**Films that contain iron compared by work function and maximum atomic spin moment**

For 15 films that contain iron we calculated the work function and maximum atomic spin moment with PBEsol, using VASP. The results are collected in the table below.

| crystal | crystal structure | film | work function (eV) | max. spin moment of an atom (μB) |
|---|---|---|---|---|
| CrFe4(100) | C2/m | 5.7 Å | 4.1 | 2.47 |
| FeCo(100) | Cmmm | 9.7 Å | 4.2 | 2.92 |
| GdFe2Ge2(100) | I4/mmm | 4.0 Å | 4.2 | 6.63 |
| Fe2Ni(001) | Cmcm | 6.8 Å | 4.5 | 2.91 |
| MgFeNiO3(001) | – | 13 Å, Ni at the surface | 4.6 | 3.62 |
| FeCo2(001) | I4/mmm | 10.6 Å | 4.7 | 2.41 |
| MnFeCo2(001) | – | 8 Å, Mn at the surface | 4.8 | 3.26 |
| Al2Fe3Rh5(110) | – | 10 Å, Al at the surface | 4.9 | 3.16 |
| Fe3Co2(010) | Fmmm | 3.9 Å | 4.9 | 2.65 |
| Fe2CoPt(110) | Pmmm | 4.2 Å | 4.9 | 2.93 |
| FePt2Mo(110) | P4/mmm | 7.7 Å | 5.0 | 3.01 |
| AlFe2Co(110) | – | 8 Å, Co at the surface | 5.0 | 2.56 |
| MnFe2Ni3(001) | P2/m | 18.2 Å | 5.0 | 2.83 |
| FeNi2Pd2Pt(100) | C2 | 6.5 Å | 5.3 | 3.12 |
| NbFeO4(010) | Cmmm | 10.1 Å | 6.2 | 3.95 |

Of the crystals listed, NbFeO4(010) has the largest work function (6.2 eV) and CrFe4(100) has the smallest work function (4.1 eV). No clear trend links work function to maximum atomic spin moment in this set of crystals.